**On the elastic constant C12 and c-axis product of resistivity and mean free path of crystals that contain bismuth**

For 8 crystals that contain bismuth, the elastic constant C12 and c-axis product of resistivity and mean free path were calculated in VASP with PBEsol, and the table collects the results.

```
crystal,structure,C12 (GPa),c-axis product of resistivity and mean free path (×10⁻¹⁶ Ω m²)
BaPd2Bi2,P4/mmm,28,18.1
PdBi,NiAs type,96,10.9
NiBi,NiAs type,77,10.7
NaBi,P4/mmm,11,36.2
Cu2SnBi,P-6m2,75,11.6
Au2SnBi,P-6m2,81,12.7
InBi,P4/nmm,41,35.7
RhBi,NiAs type,114,11.5
```

At the top of the range in c-axis product of resistivity and mean free path stood NaBi with 36.2 ×10⁻¹⁶ Ω m², and at the bottom NiBi with 10.7 ×10⁻¹⁶ Ω m². A larger c-axis product of resistivity and mean free path tended to go with a lower elastic constant C12. A counterexample was RhBi compared with NiBi. Its c-axis product of resistivity and mean free path of 11.5 ×10⁻¹⁶ Ω m² exceeded the 10.7 ×10⁻¹⁶ Ω m² of NiBi, but its elastic constant C12 of 114 GPa was higher than the 77 GPa of NiBi.